For 16 crystals that contain selenium, the band gaps listed in the table are results of calculations carried out with GPAW at the r2SCAN level. Only the mean atomic mass is independent of the calculations, being determined by the formula alone.

| crystal | band gap (eV) | mean atomic mass (u) |
|---|---|---|
| Pb4Te3Se (Pm-3m) | 0.32 | 161.32 |
| PtSnSe (P2_13) | 0.58 | 130.92 |
| Cs2Se (Pnma) | 2.43 | 114.93 |
| HfSe2 (Pca2_1) | 1.13 | 112.14 |
| Bi4TeSeO4 (Cmmm) | 0.46 | 110.65 |
| Cd4HgSe5 (Imm2) | 0.64 | 104.51 |
| InAgSe2 (P3m1) | 0.00 | 95.16 |
| PdSe (P4_2/m) | 0.00 | 92.70 |
| TeSe3 (Cmmm) | 0.00 | 91.13 |
| Zr3HfSe8 (C222) | 0.26 | 90.33 |
| HfTi3Se8 (C2/m) | 0.00 | 79.49 |
| Zn2GaAgSe4 (I-42m) | 1.26 | 78.03 |
| ZrTiSe4 (C2/m) | 0.27 | 75.83 |
| Zn2GaCuSe4 (I-42m) | 1.05 | 72.49 |
| Zr4SeC2S (P-6m2) | 0.00 | 62.49 |
| LiSe (P6_3/mmc) | 0.49 | 42.96 |

Knowing the band gap of a crystal in this set says little about its mean atomic mass, since the two vary without any evident pattern.